Using VASP at the rSCAN level, the mean nearest-neighbour distances were worked out for 9 crystals that contain indium, as the table shows. The column of mean atomic masses derived from the formulas, not from the calculations.

| crystal | mean nearest-neighbour distance (Å) | mean atomic mass (u) |
|---|---|---|
| InBi (zinc blende) | 2.93 | 162 |
| AlIn (P4/mmm) | 3.03 | 71 |
| GaInP2 (P-4m2) | 2.42 | 62 |
| Al3In (I4/mmm) | 2.94 | 49 |
| GaInO3 (C2/m) | 1.97 | 47 |
| AlInO2 (I4mm) | 1.98 | 43 |
| AlGaInN3 (P3m1) | 1.95 | 42 |
| VInO4 (Cmmm) | 1.90 | 38 |
| InB3P4 (P-43m) | 2.10 | 34 |

The mean nearest-neighbour distance ranged from 1.90 Å for VInO4 to 3.03 Å for AlIn. Broadly, the crystals with the larger mean nearest-neighbour distances were also those with the higher mean atomic masses.

The tendency did not hold for InB3P4 and GaInO3. Although InB3P4 had the larger mean nearest-neighbour distance, 2.10 Å against 1.97 Å, its mean atomic mass was lower (34 u against 47 u). Although the mean nearest-neighbour distance of InBi (2.93 Å) was close to that of Al3In (2.94 Å), their mean atomic masses differed markedly, at 162 u and 49 u.